Table: density and mean nearest-neighbour distance of crystals of space group P2/m

The following 11 crystals of space group P2/m were calculated with MACE-MPA-0+D3(BJ) in MACE 0.3.16. The table gives their density and mean nearest-neighbour distance. The mean atomic mass is not a calculated result but follows directly from the formula.

\begin{tabular}{lrrr}
\hline
crystal & density (g/cm³) & mean atomic mass (u) & mean nearest-neighbour distance (Å) \\
\hline
MgZnH4O4 & 3.234 & 15.77 & 1.2003 \\
CaMgCd2Cl8 & 3.257 & 47.73 & 2.6073 \\
Mg4ZrSnO8 & 4.491 & 31.08 & 2.0430 \\
NaSbTeSe & 5.249 & 87.83 & 2.9686 \\
AgBiH4O4 & 5.745 & 38.49 & 1.2619 \\
As4Te4SeS & 5.777 & 92.11 & 2.7775 \\
Sb4Te4SeS & 6.242 & 110.85 & 2.9524 \\
HfPtS4 & 6.969 & 83.64 & 2.4438 \\
LiInBi4Sb4Te14 & 7.042 & 134.63 & 3.0179 \\
Bi2SeS2 & 7.043 & 112.21 & 2.8039 \\
Bi4Te4SeS & 7.683 & 145.74 & 3.0321 \\
\hline
\end{tabular}

In general, a higher mean atomic mass goes with a higher density in this table. Compare As4Te4SeS and HfPtS4: the mean atomic mass is 92.11 u for As4Te4SeS and 83.64 u for HfPtS4, so As4Te4SeS has the higher mean atomic mass. Its density is nevertheless lower, at 5.777 g/cm³ against 6.969 g/cm³.

The volume per atom explains why As4Te4SeS is the less dense of the two despite its heavier atoms: 26.48 Å³ for As4Te4SeS, compared with 19.93 Å³ for HfPtS4. The 3 crystals that contain magnesium have a mean density of 3.661 g/cm³, against 6.469 g/cm³ for the others. The density ranges from 3.234 g/cm³ for MgZnH4O4 to 7.683 g/cm³ for Bi4Te4SeS. Replacing one element by the next heavier one in its group raises the density at every step: As4Te4SeS 5.777 g/cm³, Sb4Te4SeS 6.242 g/cm³, Bi4Te4SeS 7.683 g/cm³.